# Density of states near the Fermi level, electron–phonon coupling constant, c-axis phonon-limited resistivity at 300 K and Drude plasma energy of crystals of space group I4/mmm

This page lists the density of states near the Fermi level, electron–phonon coupling constant, c-axis phonon-limited resistivity at 300 K and Drude plasma energy of 18 crystals of space group I4/mmm. I calculated all values with PBEsol in the unnamed plane-wave code.

| crystal | DOS within 0.2 eV of the Fermi level (states/eV per atom) | electron–phonon coupling λ | c-axis phonon-limited resistivity at 300 K (μΩ cm) | Drude plasma energy (eV) |
|---|---|---|---|---|
| NbRe2 | 0.76 | 0.9 | 17.5 | 8.033 |
| Ta2AgRu | 0.71 | 0.8 | 30.0 | 5.786 |
| Ta2CuRu | 0.71 | 0.8 | 30.9 | 5.722 |
| HfCd3 | 0.69 | 0.7 | 37.3 | 4.759 |
| CaRh2P2 | 0.57 | 0.5 | 31.7 | 3.039 |
| BaRh2As2 | 0.64 | 0.5 | 34.8 | 4.143 |
| CuRh2 | 1.39 | 0.4 | 12.6 | 6.273 |
| Pd3Pt | 2.03 | 0.4 | 13.0 | 6.729 |
| Hf2Cu | 0.50 | 0.3 | 30.1 | 3.706 |
| HfNi2Si2 | 0.52 | 0.3 | 8.4 | 5.385 |
| ZrNi2Si2 | 0.59 | 0.3 | 8.6 | 5.247 |
| LaCu2Si2 | 0.28 | 0.2 | 11.6 | 4.937 |
| TiH2 | 0.38 | 0.2 | 22.3 | 3.181 |
| HfCo2Si2 | 0.50 | 0.2 | 7.6 | 4.492 |
| LiCu2P2 | 0.19 | 0.2 | 8.3 | 4.870 |
| Au | 0.28 | 0.2 | 2.4 | 8.924 |
| Cu3Ag | 0.29 | 0.1 | 2.0 | 8.801 |
| Cu3Pd | 0.34 | 0.1 | 1.9 | 7.041 |

The highest density of states near the Fermi level in the table belongs to Pd3Pt (2.03 states/eV per atom), the lowest to LiCu2P2 (0.19 states/eV per atom). I see a general tendency for a larger electron–phonon coupling constant to go with a higher density of states near the Fermi level. One case against the trend: for Ta2AgRu the electron–phonon coupling constant is 0.8 and the density of states near the Fermi level is 0.71 states/eV per atom, for Pd3Pt the electron–phonon coupling constant is 0.4 and the density of states near the Fermi level is 2.03 states/eV per atom. The larger electron–phonon coupling constant here comes with the lower density of states near the Fermi level. HfCd3 and CuRh2 likewise do not fit. Of the two, HfCd3 has the larger electron–phonon coupling constant, 0.7 as opposed to 0.4, yet I get a density of states near the Fermi level of 0.69 states/eV per atom for HfCd3, which is lower than the 1.39 states/eV per atom of CuRh2.